**The gap between filled and empty levels and defect formation energy of point defects in crystals that contain tin**

The table below collects the gap between filled and empty levels and defect formation energy of 15 point defects in crystals that contain tin, all of them calculated with r2SCAN+D3(BJ) in VASP.

\begin{tabular}{lrrrr}
\hline
crystal & crystal structure & defect & gap between filled and empty levels (eV) & defect formation energy (eV) \\
\hline
TiSnSeS3 & P3m1 & Se-on-Sn antisite, cell of 24 atoms & 0.506 & 2.031 \\
HfPtSnSe6 & P3m1 & Sn vacancy, cell of 35 atoms & 0.000 & 4.491 \\
PtSnS4 & P-3m1 & S vacancy (next to 3 Pt), cell of 23 atoms & 0.634 & 2.433 \\
SnSe2 & CdI2 type & H interstitial, cell of 28 atoms & 0.000 & 0.824 \\
SnPbO3 & Cmcm & Sn vacancy, cell of 29 atoms & 0.957 & 8.122 \\
ZrSnSeS3 & P3m1 & S interstitial, cell of 25 atoms & 0.906 & 1.040 \\
HfSnSeS3 & P3m1 & S-on-Sn antisite, cell of 24 atoms & 0.821 & 3.239 \\
GeSnSe2S2 & C2/m & Se vacancy, cell of 35 atoms & 0.000 & 1.557 \\
MgSnO2 & Pm & O vacancy (site 4 of 6), cell of 23 atoms & 0.980 & 6.619 \\
GeSn3Se4S4 & P-3m1 & Kr interstitial, cell of 37 atoms & 0.620 & 1.714 \\
HfSnSe3S & P3m1 & Se vacancy (site 2 of 3), cell of 23 atoms & 0.640 & 1.732 \\
PtSnSe2S2 & P2/m & Se vacancy, cell of 23 atoms & 0.271 & 2.164 \\
GeSnS4 & P3m1 & Sn vacancy, cell of 23 atoms & 0.279 & 3.785 \\
BaSnF4 & P4/nmm & F vacancy (next to 4 Ba), cell of 23 atoms & 0.000 & 6.649 \\
Hf2SnSe3S3 & P3m1 & Se-on-S antisite (site 1 of 3), cell of 63 atoms & 0.552 & 0.487 \\
\hline
\end{tabular}

As far as this set of crystals is concerned, the gap between filled and empty levels gives no clear indication of the defect formation energy. The energies of the defects, all of them neutral, are stated for atoms exchanged with the pure elements.